Crystals of space group P-4m2 that contain oxygen: density and lattice parameter a

None of the values below were measured. The density and lattice parameter a of these 7 crystals of space group P-4m2 that contain oxygen were calculated with SCAN in VASP 6.6.1. Of all the numbers in the table, only the mean atomic mass is fixed by the formula instead of calculated.

```
crystal  density (g/cm³)  mean atomic mass (u)  a (Å)
HfGeO4               8.4                    53  3.403
ZrHfO4               8.3                    56  3.573
HfTiO4               7.8                    48  3.465
YNbO4                6.0                    41  3.565
NbVO4                5.8                    35  3.434
NbAlO4               5.2                    31  3.374
MgZnO2               4.3                    30  3.233
```

Looking at lattice parameter a alone, ZrHfO4 leads with 3.573 Å, and MgZnO2 trails with 3.233 Å. By and large, the larger the lattice parameter a, the higher the mean atomic mass.

YNbO4 and HfGeO4 go against this tendency. YNbO4 has the larger lattice parameter a (3.565 Å against 3.403 Å), yet its mean atomic mass is lower than that of HfGeO4: 41 u compared with 53 u. Take ZrHfO4 and YNbO4. Their lattice parameters a almost coincide at 3.573 Å and 3.565 Å, but their mean atomic masses, 56 u and 41 u, are clearly apart.